## Table: mean nearest-neighbour distance and density for crystals of three elements

In this table you will find 15 crystals of three elements. I computed their mean nearest-neighbour distance and density with PET-MAD-S 1.6+D3(BJ), running UPET 0.3.1. The mean atomic mass is taken from the formula, so it is not a calculated result like the rest of the table.

| crystal | structure | mean nearest-neighbour distance (Å) | density (g/cm³) | mean atomic mass (u) |
|---|---|---|---|---|
| YAgTe2 | P3m1 | 2.830 | 6.0 | 113.0 |
| W3MoSe8 | Imm2 | 2.524 | 8.5 | 106.6 |
| Cs2PdBr6 | Fm-3m | 2.772 | 4.8 | 94.6 |
| Cd5Se4S | I-4m2 | 2.610 | 5.5 | 91.0 |
| GeSn3Se8 | P2/m | 2.659 | 5.8 | 88.4 |
| W4SeS7 | R3m | 2.416 | 7.9 | 86.6 |
| Zn2CdSe3 | Imm2 | 2.470 | 5.5 | 80.0 |
| Ag3BrCl2 | Immm | 2.748 | 6.0 | 79.1 |
| GaInS3 | Cm | 2.390 | 4.4 | 56.1 |
| CaZrS3 | R32 | 2.603 | 3.2 | 45.5 |
| Ca2PbF6 | P-3m1 | 2.358 | 5.1 | 44.6 |
| Ga4PN3 | P-43m | 2.027 | 5.5 | 44.0 |
| Al2GaP3 | Cc | 2.355 | 3.0 | 36.1 |
| Al2GaF9 | P4/mmm | 1.811 | 3.3 | 24.6 |
| Si3C3N8 | R-3m | 1.622 | 4.1 | 16.6 |

- I find the highest density for W3MoSe8, at 8.5 g/cm³, and the lowest for Al2GaP3, at 3.0 g/cm³.
- On the whole, crystals with a higher density also have a higher mean atomic mass, though the rule is not strict.
- I would point to Ag3BrCl2 and Cs2PdBr6 as a case that goes against this. Although Ag3BrCl2 has the higher density (6.0 g/cm³, compared with 4.8 g/cm³), its mean atomic mass (79.1 u) is lower than that of Cs2PdBr6 (94.6 u).
- Density is mass over volume per atom, so Cs2PdBr6 can be less dense than Ag3BrCl2 with heavier atoms only because each atom takes more room, at 32.958 Å³ against 21.774 Å³.
- Among the 5 crystals that contain selenium, the density averages 6.6 g/cm³. Among the others it averages 4.5 g/cm³.